## Worked example: electron affinity, surface energy and ionisation energy of films that contain copper

For this exercise we calculated the electron affinity, surface energy and ionisation energy of 9 films that contain copper with r2SCAN+rVV10, using the unnamed plane-wave code, and collected the results in the table.

```
crystal,crystal structure,film,electron affinity (eV),surface energy (J/m²),ionisation energy (eV)
Cu2GeSe2S(100),Cmc2_1,11.5 Å,4.2,0.4,4.9
AlCu2BS4(100),I-4,7.6 Å,4.3,1.4,5.7
InCuO2(11-20),P6_3/mmc,5.0 Å,4.1,1.3,4.6
ScIn2Cu3O6(010),C2/m,9.8 Å,3.5,1.2,4.4
CuSbS2(100),Pnma,6.0 Å,4.8,0.6,5.1
AlInCu2O4(10-10),P-3m1,5.4 Å,4.1,0.9,5.0
Cu4SeO(110),P-43m,9.9 Å,5.1,0.4,5.1
SrCaCu2P2(11-20),P-3m1,4.0 Å,2.5,1.2,3.5
Cu2GeTeS2(100),Imm2,7.8 Å,4.7,0.5,5.1
```

In most cases, the crystal with the higher ionisation energy also has the larger electron affinity. AlCu2BS4(100) and CuSbS2(100) go against this. The ionisation energy is higher for AlCu2BS4(100) (5.7 eV) than for CuSbS2(100) (5.1 eV), whereas the electron affinity of AlCu2BS4(100), 4.3 eV, is smaller than that of CuSbS2(100), 4.8 eV. The electron affinity is largest for Cu4SeO(110), at 5.1 eV, and smallest for SrCaCu2P2(11-20), at 2.5 eV.